All values below come from PBEsol calculations in Quantum ESPRESSO 7.5 and give the density, mean nearest-neighbour distance and formation energy of 14 crystals that contain zinc.

| crystal | structure | density (g/cm³) | mean nearest-neighbour distance (Å) | formation energy (eV/atom) |
|---|---|---|---|---|
| Zn2AlGa3O8 | R-3m | 5.78 | 1.9509 | -2.07 |
| Zn2GeO4 | spinel | 6.13 | 1.8773 | -1.57 |
| Zn3CdO4 | P-43m | 6.06 | 2.0042 | -1.33 |
| Zn3CdO4 | Cm | 6.05 | 1.9918 | -1.33 |
| MgZnSi2N4 | Pc | 4.01 | 1.8207 | -1.12 |
| MgZnSe2 | R3m | 4.26 | 2.4707 | -0.92 |
| SrCa3Zn2As4 | Amm2 | 3.76 | 2.5435 | -0.79 |
| Zn5HgS6 | P3m1 | 4.96 | 2.3295 | -0.70 |
| Zn2CdSeS2 | P3m1 | 4.85 | 2.3822 | -0.68 |
| Zn2Cd4Se3S3 | Pm | 5.16 | 2.4647 | -0.61 |
| ZnBePbSe3 | P3m1 | 5.90 | 2.4150 | -0.48 |
| ZnCd2HgSe4 | P-4m2 | 6.24 | 2.5715 | -0.48 |
| Mg2ZnPd | P4/mmm | 5.68 | 2.7584 | -0.41 |
| ZnHg3Se4 | P3m1 | 7.49 | 2.5773 | -0.28 |

Sorting by mean nearest-neighbour distance roughly sorts by formation energy too: the larger the mean nearest-neighbour distance, the higher the formation energy, on the whole. Compare MgZnSe2 with Zn2CdSeS2: the mean nearest-neighbour distance of MgZnSe2 is larger at 2.4707 Å (against 2.3822 Å), but its formation energy of -0.92 eV/atom is lower than the -0.68 eV/atom of Zn2CdSeS2. Of all entries, Mg2ZnPd has the largest mean nearest-neighbour distance, 2.7584 Å, and MgZnSi2N4 the smallest, 1.8207 Å. Calculations like these leave open whether each crystal can actually be made. Some are purely hypothetical.